The mean nearest-neighbour distance, formation energy, density and band gap of 8 crystals that contain scandium were computed with r2SCAN in VASP 6.6.1. The table collects the results.

```
crystal     structure  mean nearest-neighbour distance (Å)  formation energy (eV/atom)  density (g/cm³)  band gap (eV)
ScAlN2         P4/nmm                                 2.01                     -1.7451             4.14            0.6
Sc2GaInN4        Cmmm                                 2.20                     -1.0747             6.05            0.9
ScGaN2            R3m                                 1.99                     -1.1859             4.55            2.5
YSc4N5           Immm                                 2.26                     -2.1353             4.64            0.4
ScAl2InAs4     P4/mmm                                 2.71                     -0.4948             5.27            0.0
Sc4Cu3Au        Im-3m                                 2.84                     -0.4292             6.65            0.0
ScAlAs2        P4/mmm                                 2.68                     -0.8588             4.67            0.0
ScTe        NiAs type                                 2.95                     -1.3522             5.56            0.0
```

Crystals with a larger band gap mostly have a smaller mean nearest-neighbour distance. Sc2GaInN4 and ScAlN2 go against this tendency. The band gap of Sc2GaInN4 is larger (0.9 eV against 0.6 eV), yet its mean nearest-neighbour distance is larger (2.20 Å against 2.01 Å).